Minimum direct gaps of crystals that contain aluminium

I calculated the minimum direct gaps of 8 crystals that contain aluminium with G0W0@PBE, using VASP, and the values are collected in the table below. The crystal structures I started from were relaxed with PBE. The mean atomic mass I list is simply worked out from the formula of each crystal.

```
crystal      structure  minimum direct gap (eV)  mean atomic mass (u)
AlB2N3              Cm                    4.683                 15.10
AlF3         ReO3 type                   12.926                 20.99
Al2GaBN4          P3m1                    4.711                 23.82
GaAl3N4          P-43m                    4.723                 25.84
YAl3N4            Cmmm                    2.622                 28.23
GaAlN2           P-4m2                    4.085                 31.18
TaNbAl2N4O2         P1                    4.536                 41.58
AlGa2As2P         Imm2                    1.937                 57.87
```

AlF3 comes out on top in minimum direct gap at 12.926 eV, while AlGa2As2P sits at the bottom with 1.937 eV. I see a general trend: a larger minimum direct gap usually comes with a lower mean atomic mass. An exception I noticed is GaAl3N4: its minimum direct gap of 4.723 eV is above the 4.683 eV of AlB2N3, but its mean atomic mass, 25.84 u, is higher than the 15.10 u I get for AlB2N3.